The following table reports calculated values of the surface energy and band gap for 12 films that contain scandium, obtained at the PBE level in CP2K.

<table>
<tr><th>crystal</th><th>crystal structure</th><th>film</th><th>surface energy (J/m²)</th><th>band gap (eV)</th></tr>
<tr><td>ScInO3(001)</td><td>C2/m</td><td>6.6 Å</td><td>0.685</td><td>2.467</td></tr>
<tr><td>ScAlN2(11-20)</td><td>P3m1</td><td>6.7 Å</td><td>1.425</td><td>2.270</td></tr>
<tr><td>CuScO2(11-20)</td><td>P6_3/mmc</td><td>8.1 Å</td><td>1.006</td><td>2.095</td></tr>
<tr><td>ScAlIn2N4(010)</td><td>Cm</td><td>3.4 Å</td><td>1.159</td><td>1.671</td></tr>
<tr><td>Sc2AlN3(001)</td><td>Immm</td><td>9.2 Å</td><td>2.526</td><td>0.957</td></tr>
<tr><td>Sc2GeTe2Se2(100)</td><td>Imm2</td><td>5.7 Å</td><td>0.104</td><td>0.689</td></tr>
<tr><td>Y2ScAlN4(11-20)</td><td>R3m</td><td>8.2 Å</td><td>1.965</td><td>0.647</td></tr>
<tr><td>ScSb(001)</td><td>rock salt</td><td>5.9 Å</td><td>0.521</td><td>0.000</td></tr>
<tr><td>ScP(001)</td><td>rock salt</td><td>10.6 Å</td><td>0.762</td><td>0.000</td></tr>
<tr><td>Sc2Al(11-20)</td><td>P6_3/mmc</td><td>12.2 Å</td><td>1.276</td><td>0.000</td></tr>
<tr><td>Sc2In(11-20)</td><td>P6_3/mmc</td><td>7.6 Å</td><td>1.141</td><td>0.000</td></tr>
<tr><td>ScHf3(0001)</td><td>P6_3/mmc</td><td>10.1 Å</td><td>1.680</td><td>0.000</td></tr>
</table>

At one end of the range of surface energies stands Sc2AlN3(001) with 2.526 J/m², at the other Sc2GeTe2Se2(100) with 0.104 J/m². Knowing the band gap of a crystal in this set says little about its surface energy, since the two vary without any evident pattern. For the 4 crystals that contain nitrogen, the mean surface energy comes to 1.769 J/m², and for the remaining crystals to 0.897 J/m².